The following table gives calculated values of mean nearest-neighbour distance and work function for 8 single layers. The calculations were carried out in SIESTA at the PBE level.

\begin{tabular}{lrr}
\hline
crystal & mean nearest-neighbour distance (Å) & work function (eV) \\
\hline
CoPS3 & 2.18 & 4.715 \\
ReMoS4 & 2.41 & 4.428 \\
NbWS4 & 2.44 & 5.875 \\
Ti4SeS7 & 2.44 & 5.638 \\
NbPtSe2S2 & 2.50 & 5.176 \\
NbWSe4 & 2.59 & 5.397 \\
VTe2 & 2.75 & 4.806 \\
NbWTe4 & 2.78 & 4.896 \\
\hline
\end{tabular}

The values of work function give no useful indication of the mean nearest-neighbour distance within this set of crystals. The calculated work function reaches its largest value for NbWS4, namely 5.875 eV, and its smallest for ReMoS4, namely 4.428 eV. If only the 3 crystals that contain selenium are considered, the average work function is 5.404 eV, whereas the other crystals give an average of 4.944 eV.